Results for crystals that contain oxygen: volume per atom and density

We calculated volume per atom and density for 6 crystals that contain oxygen with B3LYP in VASP 6.6.1, and the results are collected in the table below. The average atomic mass needs no calculation of this kind, since the formula fixes it.

| crystal | structure | volume per atom (Å³) | density (g/cm³) | mean atomic mass (u) |
|---|---|---|---|---|
| MgO | WC type | 9.8 | 3.43 | 20 |
| SiO | CsCl type | 11.6 | 3.16 | 22 |
| SiO | zinc blende | 15.8 | 2.32 | 22 |
| MnO | rock salt | 11.4 | 5.17 | 35 |
| SrO | rock salt | 17.7 | 4.87 | 52 |
| HfO2 | fluorite | 10.9 | 10.72 | 70 |

For density, the range runs from 2.32 g/cm³ for SiO (zinc blende) up to 10.72 g/cm³ for HfO2. In most cases a higher density goes along with a higher mean atomic mass. MgO and SiO (zinc blende) are a case where it does not hold. MgO has 3.43 g/cm³ for density and SiO (zinc blende) has 2.32 g/cm³, yet the mean atomic mass of MgO is lower, at 20 u against 22 u. SiO (zinc blende) has the heavier atoms, but MgO is still denser. The atoms of SiO (zinc blende) each take up 15.8 Å³, while those of MgO take up 9.8 Å³.